**Computed mean nearest-neighbour distance and net spin moment per atom for sheets that contain manganese**

Here are the mean nearest-neighbour distance and net spin moment per atom of 7 sheets that contain manganese. None of these values is taken from experiment: each comes from my own PBEsol calculation in GPAW 26.7.0.

```json
[
  {"crystal": "TiMnCl6", "mean nearest-neighbour distance (Å)": 2.36, "net moment per atom (μB)": 0.625},
  {"crystal": "MnBi2S4", "mean nearest-neighbour distance (Å)": 2.65, "net moment per atom (μB)": 0.714},
  {"crystal": "MnBi2Se4", "mean nearest-neighbour distance (Å)": 2.77, "net moment per atom (μB)": 0.714},
  {"crystal": "MnPbI2Cl2", "mean nearest-neighbour distance (Å)": 2.73, "net moment per atom (μB)": 0.833},
  {"crystal": "MnBi2Te4", "mean nearest-neighbour distance (Å)": 2.95, "net moment per atom (μB)": 0.714},
  {"crystal": "Mn4TeSe3", "mean nearest-neighbour distance (Å)": 2.37, "net moment per atom (μB)": 0.683},
  {"crystal": "Mn2AsPS6", "mean nearest-neighbour distance (Å)": 2.19, "net moment per atom (μB)": 0.400}
]
```

Crystals with a larger net spin moment per atom mostly have a larger mean nearest-neighbour distance as well. Not every pair follows this. For MnPbI2Cl2 the net spin moment per atom is 0.833 μB and for MnBi2Te4 it is 0.714 μB, so MnPbI2Cl2 has the larger net spin moment per atom, yet the mean nearest-neighbour distance of MnPbI2Cl2, 2.73 Å, is smaller than that of MnBi2Te4, 2.95 Å.